### A comparison of density of states near the Fermi level and mean nearest-neighbour distance across films with (0001) faces that contain silver

For 17 films with (0001) faces that contain silver, we collect here the density of states near the Fermi level and mean nearest-neighbour distance as obtained from PBEsol calculations carried out in VASP 6.6.1.

| crystal | crystal structure | film | DOS within 0.2 eV of the Fermi level (states/eV per atom) | mean nearest-neighbour distance (Å) |
|---|---|---|---|---|
| Ag3Sn(0001) | P6_3/mmc | 9.5 Å | 0.3 | 2.8954 |
| Mg3Ag(0001) | P6_3/mmc | 4.9 Å | 0.6 | 2.8851 |
| Ag3Au2(0001) | – | 12 Å, Au at the surface | 0.3 | 2.8575 |
| Ag(0001) | R-3m | 21.3 Å | 0.3 | 2.8502 |
| InAg2(0001) | – | 8 Å, Ag at the surface | 0.4 | 2.8378 |
| AgAuPd(0001) | – | 14 Å, Pd at the surface | 0.5 | 2.7974 |
| AgPd2(0001) | – | 7 Å, Pd at the surface | 1.0 | 2.7822 |
| Ti3Ag(0001) | P6_3/mmc | 4.8 Å | 1.8 | 2.7421 |
| CdCuAg(0001) | – | 13 Å, Cd at the surface | 0.3 | 2.7064 |
| MgCuAg(0001) | – | 13 Å, Mg at the surface | 0.4 | 2.6924 |
| Cu2Ag3(0001) | – | 12 Å, Cu at the surface | 0.3 | 2.6823 |
| Mg2AgAu(0001) | – | 8 Å, Ag at the surface | 0.5 | 2.6687 |
| AgIrRu(0001) | – | 13 Å, Ag at the surface | 0.8 | 2.6605 |
| CuAgAu(0001) | – | 13 Å, Au at the surface | 0.3 | 2.6586 |
| CuAg2(0001) | – | 13 Å, Ag at the surface | 0.3 | 2.6566 |
| Cu2Ag(0001) | – | 7 Å, Cu at the surface | 0.3 | 2.6521 |
| Ta5Co9Ag6(0001) | – | 10 Å, Ag at the surface | 0.7 | 2.4489 |

At one end of the range stands Ag3Sn(0001), with a mean nearest-neighbour distance of 2.8954 Å, and at the other Ta5Co9Ag6(0001), with 2.4489 Å. The density of states near the Fermi level does not follow the mean nearest-neighbour distance in any recognizable way across these crystals.